The table below lists the lattice parameter a and lattice parameter b of 11 crystals of space group P2/m that contain sulfur, as calculated with PBEsol in CP2K.

| crystal | a (Å) | b (Å) |
|---|---|---|
| Pb4TeSeSO | 7.31 | 4.315 |
| CsLuSeS | 7.02 | 4.056 |
| TaNbS5 | 5.96 | 3.866 |
| PdPtTe2S2 | 5.20 | 3.802 |
| PdSnTe2S2 | 5.63 | 3.799 |
| AuBiS4 | 5.25 | 3.739 |
| KYSO | 6.44 | 3.719 |
| ZrCrAgS4 | 6.06 | 3.564 |
| VPdTe2S2 | 5.79 | 3.529 |
| CaTi2S4 | 5.86 | 3.500 |
| NbVMo2S8 | 6.01 | 3.168 |

The lattice parameter a and the lattice parameter b show no evident connection across these crystals. The extremes of the lattice parameter b in this set are Pb4TeSeSO, at 4.315 Å, and NbVMo2S8, at 3.168 Å, the former being the largest and the latter the smallest.